**Effective hole mass, minimum direct gap and effective electron mass of crystals that contain indium**

This table holds effective hole mass, minimum direct gap and effective electron mass for 7 crystals that contain indium. The values come from BLYP calculations in SIESTA 5.4.2. Before these calculations, each structure was relaxed with PBEsol. Mean atomic masses are taken from the formula and were not calculated.

```
crystal            hole mass (mₑ)  minimum direct gap (eV)  electron mass (mₑ)  mean atomic mass (u)
Ga3InAs2P2 (Pmm2)             0.1                    0.664                0.05                  67.0
YSc3In3N7 (R3m)               0.4                    1.397                0.50                  47.6
AlInBN3 (P3m1)                0.6                    0.518                0.29                  32.4
ScAlInN3 (P3m1)               0.8                    1.300                0.29                  38.1
Y2GaInO6 (P-6m2)              1.2                    2.686                0.39                  45.8
Sc2GaInO6 (P-6m2)             1.2                    2.652                0.41                  37.0
GaInBi2O6 (P-6m2)             1.3                    2.014                0.40                  69.8
```

As a rule, a larger effective hole mass goes with a larger minimum direct gap in this table. GaInBi2O6 runs against this: its effective hole mass is larger than that of Y2GaInO6 (1.3 mₑ against 1.2 mₑ), but its minimum direct gap is smaller (2.014 eV against 2.686 eV). The largest minimum direct gap belongs to Y2GaInO6, the smallest to AlInBN3.